The table below lists the density of states near the Fermi level, maximum shift of a host atom and outward shift of the neighbours of 16 point defects in crystals that contain aluminium, calculated with r2SCAN+rVV10 in the unnamed plane-wave code.

| crystal | crystal structure | defect | DOS within 0.4 eV of the Fermi level (states/eV per atom) | max. shift of a host atom (Å) | mean outward shift of neighbours (Å) |
|---|---|---|---|---|---|
| AlFe3 | Fm-3m | Fe vacancy (next to 8 Fe), cell of 31 atoms | 0.7 | 0.16 | -0.16 |
| TiAl2NiCu4 | Pmmm | Ni-on-Al antisite (next to 2 Al, 8 Cu and 2 Ti), cell of 32 atoms | 0.6 | 0.12 | -0.04 |
| Ti2Al2NiCu2Ir | P-4m2 | Ni-on-Cu antisite (site 2 of 2), cell of 32 atoms | 0.6 | 0.04 | -0.01 |
| Al4CoIr2 | R-3m | Ir-on-Al antisite (13-fold site), cell of 28 atoms | 0.5 | 0.10 | 0.01 |
| TiV3Al2C2 | P3m1 | Al-on-V antisite (site 1 of 3), cell of 32 atoms | 0.5 | 0.05 | 0.05 |
| TiNbAl6 | C2/m | Al vacancy (next to 8 Al, 1 Nb and 3 Ti), cell of 23 atoms | 0.4 | 0.10 | -0.03 |
| Sc2AlSi2 | P4/mbm | Si vacancy, cell of 29 atoms | 0.4 | 0.10 | -0.03 |
| Al5Co4Pt | P4/mmm | Al vacancy (site 1 of 3), cell of 39 atoms | 0.4 | 0.08 | -0.04 |
| Al5NiCu | R3m | Ni-on-Cu antisite, cell of 28 atoms | 0.4 | 0.05 | -0.02 |
| TiAl6Mo | C2/m | Al vacancy (next to 8 Al, 2 Mo and 2 Ti), cell of 23 atoms | 0.4 | 0.10 | -0.02 |
| Al2NiRu | Heusler | Ru vacancy, cell of 31 atoms | 0.3 | 0.07 | -0.07 |
| CaAl8Au4Si | P4mm | Au vacancy (site 3 of 4), cell of 27 atoms | 0.3 | 0.12 | -0.12 |
| AlCu | P4/mmm | Cu vacancy, cell of 31 atoms | 0.3 | 0.14 | -0.03 |
| Al3NiPt | Cm | Pt vacancy, −0.5% biaxial strain in the (11-20) plane, cell of 29 atoms | 0.3 | 0.13 | -0.04 |
| Al3GaIn2As6 | C2/m | Al vacancy (site 2 of 2), cell of 35 atoms | 0.2 | 0.74 | -0.10 |
| Al5Mo | R-3c | Al vacancy (next to 10 Al and 2 Mo), cell of 47 atoms | 0.2 | 0.18 | -0.06 |

The maximum shift of a host atom is largest for the Al vacancy in Al3GaIn2As6 and smallest for the Ni-on-Cu antisite in Ti2Al2NiCu2Ir, at 0.74 Å and 0.04 Å respectively. In general, the larger the outward shift of the neighbours, the smaller the maximum shift of a host atom, although the trend is not strict. Compare the Cu vacancy in AlCu and the Ru vacancy in Al2NiRu: the outward shift of the neighbours is -0.03 Å for the Cu vacancy in AlCu and -0.07 Å for the Ru vacancy in Al2NiRu, so the Cu vacancy in AlCu has the larger outward shift of the neighbours. Its maximum shift of a host atom, however, is larger: 0.14 Å against 0.07 Å.